The values of lattice parameter c and minimum optical phonon frequency in the table come from PBE calculations in the unnamed plane-wave code on 6 crystals of space group Pmm2 that contain selenium.

| crystal | c (Å) | min. optical phonon at Γ (cm⁻¹) |
|---|---|---|
| MgZn2Se3 | 5.83 | 42 |
| Pb4Te2SeS | 8.98 | -75 |
| Cd4SeS3 | 5.99 | 42 |
| Zn2Cd2TeSe3 | 6.11 | 38 |
| Hf3TiSe8 | 9.14 | 28 |
| Mg2CdHgSe4 | 6.06 | 28 |

For the 3 crystals that contain cadmium, the mean minimum optical phonon frequency is 36 cm⁻¹, while the remaining crystals average -2 cm⁻¹. Crystals with a larger lattice parameter c mostly have a lower minimum optical phonon frequency. An exception is Zn2Cd2TeSe3, whose lattice parameter c of 6.11 Å is larger than that of Mg2CdHgSe4 (6.06 Å), while its minimum optical phonon frequency, 38 cm⁻¹, is higher than that of Mg2CdHgSe4, 28 cm⁻¹.

We report imaginary phonon frequencies as negative values in the table. Any such value means that the structure is not stable in this form.